We calculated the formation energy and volume per atom for 8 crystals of space group P-4m2 and collected the results in the table below. The method was PBE, and the program was CP2K.

| crystal | formation energy (eV/atom) | volume per atom (Å³) |
|---|---|---|
| HfSiO4 | -2.62 | 10.23 |
| TaInO4 | -2.22 | 11.56 |
| Zn2TeS | -0.57 | 24.82 |
| HfGeO4 | -2.34 | 10.88 |
| Ge6SnPb5 | 0.21 | 33.07 |
| ZrHf3Se8 | -1.08 | 23.93 |
| Zr2NbGeO8 | -2.57 | 11.39 |
| HfSnO4 | -2.43 | 11.78 |

When we sorted the crystals by formation energy, the volume per atom mostly rose along with it: where the formation energy was higher, the volume per atom was usually larger too. The trend breaks for TaInO4 and HfSnO4. Although the formation energy of TaInO4 is higher (-2.22 eV/atom, compared with -2.43 eV/atom for HfSnO4), the volume per atom of TaInO4 is smaller (11.56 Å³, compared with 11.78 Å³).

Of all the crystals, Ge6SnPb5 had the highest formation energy (0.21 eV/atom), while HfSiO4 had the lowest (-2.62 eV/atom). The 5 crystals that contain oxygen had a mean formation energy of -2.44 eV/atom. For the other crystals the mean was -0.48 eV/atom.